## Crystals of space group Immm: calculated transverse speed of sound, maximum zone-centre phonon frequency without LO shift, volume per atom and density

Listed below are the transverse speed of sound, maximum zone-centre phonon frequency without LO shift, volume per atom and density of 7 crystals of space group Immm, as calculated using rigid-ion Morse and the LAMMPS code.

| crystal | transverse speed of sound (km/s) | max. phonon at Γ, no LO shift (cm⁻¹) | volume per atom (Å³) | density (g/cm³) |
|---|---|---|---|---|
| TiSi2GeO8 | 5.35 | 987.7 | 9.12 | 4.62 |
| Mg4ZnO5 | 4.91 | 676.5 | 9.43 | 4.27 |
| SiGe2SnO8 | 4.86 | 1000.6 | 9.81 | 5.93 |
| SiSn3O8 | 4.23 | 931.7 | 11.06 | 6.41 |
| SrZn2O3 | 3.13 | 643.7 | 12.07 | 6.11 |
| SrCa2O3 | 2.58 | 604.1 | 15.86 | 3.76 |
| BaSr4O5 | 2.68 | 457.7 | 17.77 | 5.31 |

Of all entries, TiSi2GeO8 shows the highest transverse speed of sound, 5.35 km/s, and SrCa2O3 the lowest, 2.58 km/s. For most of the crystals, a higher transverse speed of sound goes together with a smaller volume per atom.

One departure from the trend involves BaSr4O5 and SrCa2O3: BaSr4O5 has the higher transverse speed of sound of the two (2.68 km/s versus 2.58 km/s) but the larger volume per atom (17.77 Å³ versus 15.86 Å³). The mean transverse speed of sound is 2.80 km/s for the 3 crystals that contain strontium and 4.84 km/s for the rest of the set.